### Substitution energy and distance to the site's neighbours of point defects in crystals that contain tellurium

This table holds calculated substitution energy and distance to the site's neighbours for 10 point defects in crystals that contain tellurium. The calculations used PET-OMAD-S and were run in UPET.

```
crystal,crystal structure,defect,substitution energy (eV),mean distance to neighbours (Å)
MgZn2Te3,P3m1,"As-doped, cell of 24 atoms",1.1,2.417
Hg2TeSe,R3m,"Al-doped, cell of 28 atoms",-1.1,2.578
CdHg4Te5,R3m,"S-doped, cell of 30 atoms",0.0,2.586
Bi2Sb4Te3Se6,–,"S-doped, sheet, cell of 30 atoms",0.1,2.669
Re3MoTe4S4,R3m,"Sb-doped, cell of 24 atoms",0.3,2.766
ZnHg2Te3,Imm2,"Cd-doped, cell of 30 atoms",0.0,2.809
ZrTe,WC type,"Hf-doped, cell of 36 atoms",0.5,2.885
In2PTe,R-3m,"Se-doped, cell of 28 atoms",-0.8,2.892
PbTe,NiAs type,"Bi-doped, cell of 32 atoms",1.0,3.193
K2Ag8Te3Se3,Pmm2,"Ba-doped, cell of 32 atoms",-2.1,3.882
```

The distance to the site's neighbours does not follow the substitution energy in any clear way in these data. The largest distance to the site's neighbours is found for Ba-doped K2Ag8Te3Se3, with 3.882 Å. The smallest is found for As-doped MgZn2Te3, with 2.417 Å. Only neutral defects are considered. The reference for exchanged atoms is the pure elements.